## Computed density and Fermi velocity of selected crystals of two elements

Listed are 13 crystals of two elements together with their density and Fermi velocity. The values were calculated in SIESTA 5.4.2 with PBE. While the other quantities are calculated, the mean atomic mass is fixed by the chemical formula.

```
crystal    structure  mean atomic mass (u)  density (g/cm³)  mean Fermi velocity (×10⁵ m/s)
Ni3Ge     Cu3Au type                  62.2             8.92                           1.568
HfCu         WC type                 121.0            11.41                           3.225
Pt2Ru           Immm                 163.7            18.18                           3.320
TiPd       CsCl type                  77.1             8.02                           3.431
CoSi2         P6/mmm                  38.4             5.07                           3.529
InPt3     Cu3Au type                 175.0            17.42                           3.723
CuW           P4/nmm                 123.7            14.26                           4.099
CoAg3           R-3m                  95.6             9.69                           4.273
LaPd2         P6/mmm                 117.2             8.53                           4.372
AgSe     zinc blende                  93.4             5.61                           4.503
AuPt          P4/mmm                 196.0            19.27                           4.798
SrCd       CsCl type                 100.0             5.05                           5.907
AlAg           P-3m1                  67.4             6.60                           9.006
```

Of all entries, the density is highest for AuPt and lowest for SrCd, the values being 19.27 g/cm³ and 5.05 g/cm³ respectively. The mean atomic mass and the density tend to increase together: where the mean atomic mass is higher, the density is mostly higher too. One departure from this pattern concerns SrCd and Ni3Ge. The mean atomic mass of SrCd is higher (100.0 u against 62.2 u), while its density is lower (5.05 g/cm³ against 8.92 g/cm³). Although its atoms are heavier, SrCd is the less dense of the two, because they take up more room: a volume per atom of 32.86 Å³ against 11.58 Å³ for Ni3Ge. Of the crystals listed, 3 contain platinum. Their density averages 18.29 g/cm³, while the remaining crystals average 8.32 g/cm³.